Calculations with PBE in CP2K 2026.2 provide the maximum atomic spin moment, degree of spin polarisation near the Fermi level and density of states near the Fermi level of the 11 crystals that contain titanium shown in the table below. Relaxation of the crystal structures was carried out in advance with LDA. Unlike the other quantities, the mean atomic mass is not calculated but derived from the chemical formula.

| crystal | max. spin moment of an atom (μB) | degree of spin polarisation (%) | mean atomic mass (u) | DOS within 0.2 eV of the Fermi level (states/eV per atom) |
|---|---|---|---|---|
| TiVO4 (I-4m2) | 1.041 | 92 | 27 | 0.479 |
| Ti3V3C4 (P3m1) | 0.776 | 14 | 34 | 0.461 |
| Ba2TiMnO6 (P4/mmm) | 2.729 | 93 | 47 | 0.104 |
| La2TiMnO6 (Fm-3m) | 1.480 | 91 | 48 | 0.281 |
| KTiSeS (Pmm2) | 1.188 | 93 | 49 | 0.567 |
| RbTiSeS (Pmm2) | 1.183 | 94 | 61 | 0.574 |
| TiMnPb2O6 (P4/mmm) | 2.791 | 85 | 61 | 0.134 |
| CsTiSeO (Pmm2) | 0.968 | 66 | 69 | 0.490 |
| CsTiSeS (Pmm2) | 1.160 | 90 | 73 | 0.607 |
| TiFeNiRe (P4mm) | 1.892 | 2 | 87 | 1.141 |
| CsTiTeSe (Pmm2) | 1.262 | 99 | 97 | 0.645 |

Within this set of crystals, the mean atomic mass does not appear to depend on the maximum atomic spin moment in any systematic way. At the extremes of the table are TiMnPb2O6, whose maximum atomic spin moment of 2.791 μB is the largest maximum atomic spin moment listed, and Ti3V3C4, whose maximum atomic spin moment of 0.776 μB is the smallest maximum atomic spin moment. Separating out the 3 crystals that contain manganese gives a mean maximum atomic spin moment of 2.333 μB for this group and 1.184 μB for the others.

It should be borne in mind that such calculations cannot show whether every one of these crystals can be synthesised. Some are known only on paper.